## Computed maximum shift of a host atom and outward shift of the neighbours of point defects in crystals that contain oxygen

We ran PET-OMat-S calculations in UPET on 8 point defects in crystals that contain oxygen, and the table shows the resulting maximum shift of a host atom and outward shift of the neighbours.

\begin{tabular}{lrrrr}
\hline
crystal & crystal structure & defect & max. shift of a host atom (Å) & mean outward shift of neighbours (Å) \\
\hline
K3NaCr2O8 & P-3m1 & Cr vacancy, cell of 27 atoms & 0.64 & -0.3 \\
SrLu2O4 & Cmcm & Lu-on-Sr antisite, cell of 28 atoms & 0.28 & -0.2 \\
ZrHf2TiO8 & P2 & Zr-on-Hf antisite (site 2 of 2), cell of 36 atoms & 0.02 & 0.0 \\
Hf2TiGeO8 & Cm & O vacancy (site 3 of 8), cell of 35 atoms & 2.28 & 0.1 \\
Si2GeSnO8 & Pmmm & Ge-on-Si antisite (site 2 of 2), cell of 36 atoms & 0.10 & 0.1 \\
BaSnO3 & cubic perovskite & Ba vacancy, cell of 39 atoms & 0.12 & 0.1 \\
MgRh2O4 & spinel & Mg vacancy, cell of 27 atoms & 0.15 & 0.1 \\
HfTi3O8 & P-4m2 & Ti vacancy (site 2 of 2), cell of 47 atoms & 0.41 & 0.2 \\
\hline
\end{tabular}

The outward shift of the neighbours does not follow the maximum shift of a host atom in any recognisable pattern across this set. Taken as a group, the 3 crystals that contain titanium have a mean maximum shift of a host atom of 0.90 Å, the others one of 0.26 Å.